Results for films with (110) faces: mean nearest-neighbour distance, density of states near the Fermi level, surface energy and maximum atomic spin moment

We calculated the mean nearest-neighbour distance, density of states near the Fermi level, surface energy and maximum atomic spin moment of 8 films with (110) faces with PBEsol, using Quantum ESPRESSO. The values are collected below.

| crystal | crystal structure | film | mean nearest-neighbour distance (Å) | DOS within 0.2 eV of the Fermi level (states/eV per atom) | surface energy (J/m²) | max. spin moment of an atom (μB) |
|---|---|---|---|---|---|---|
| AlCoNiRu(110) | F-43m | 4.1 Å | 2.435 | 1.276 | 2.24 | 1.64 |
| CoNi2Pd2(110) | I4mm | 3.7 Å | 2.386 | 1.510 | 2.19 | 2.04 |
| CoNiPd2(110) | Pmmm | 4.3 Å | 2.467 | 1.511 | 1.89 | 2.08 |
| TaMn2Al(110) | Heusler | 8.4 Å | 2.525 | 0.922 | 2.71 | 2.31 |
| FeCo(110) | CsCl type | 7.9 Å | 2.381 | 0.658 | 2.66 | 2.85 |
| MnZn(110) | CsCl type | 6.2 Å | 2.544 | 0.869 | 1.86 | 3.34 |
| MnFe2Ni3(110) | Pmmm | 8.1 Å | 2.418 | 0.871 | 2.42 | 3.44 |
| BaMnAu2(110) | P4/mmm | 4.9 Å | 2.807 | 0.525 | 0.50 | 4.10 |

- Sorting by density of states near the Fermi level roughly reverses the order by maximum atomic spin moment: a higher density of states near the Fermi level mostly goes with a smaller maximum atomic spin moment.
- CoNiPd2(110) and AlCoNiRu(110) break the pattern. CoNiPd2(110) has the higher density of states near the Fermi level, 1.511 states/eV per atom to 1.276 states/eV per atom, but its maximum atomic spin moment is larger, 2.08 μB to 1.64 μB.
- Across the table the maximum atomic spin moment ranges from 1.64 μB for AlCoNiRu(110) to 4.10 μB for BaMnAu2(110).